## Point defects in crystals that contain oxygen compared by change in volume per atom, distance to the site's neighbours and maximum atomic spin moment

The table lists the change in volume per atom, distance to the site's neighbours and maximum atomic spin moment of 6 point defects in crystals that contain oxygen, which we calculate with CAM-B3LYP in the unnamed plane-wave code.

\begin{tabular}{lrrrrr}
\hline
crystal & crystal structure & defect & change in volume (\%) & mean distance to neighbours (Å) & max. spin moment of an atom (μB) \\
\hline
WO3 & P4/ncc & Ru-doped, cell of 32 atoms & -0.772 & 1.8462 & 0.96 \\
Ta2O5 & Cmmm & Pd-doped, cell of 28 atoms & -0.785 & 1.9432 & 0.36 \\
HfO2 & P4\_2/nmc & 12.5\% W & -1.594 & 2.0121 & 1.14 \\
GeO2 & P4\_12\_12 & Ni-doped, cell of 24 atoms & -0.117 & 1.7641 & 2.23 \\
NiO & R-3m & S-doped, cell of 28 atoms & 4.258 & 2.2441 & 1.71 \\
SrBi2O6 & P-31m & Ti-doped, cell of 27 atoms & -2.115 & 1.9619 & 0.18 \\
\hline
\end{tabular}

The largest maximum atomic spin moment belongs to Ni-doped GeO2, with 2.23 μB. At the other end, the maximum atomic spin moment of Ti-doped SrBi2O6 is smallest, with 0.18 μB. Crystals with a larger change in volume per atom tend to have a larger maximum atomic spin moment as well, although the trend is not strict. Compared with HfO2 with 12.5% W, Ru-doped WO3 has a larger change in volume per atom (-0.772 % against -1.594 %) but a smaller maximum atomic spin moment (0.96 μB against 1.14 μB), contrary to the trend.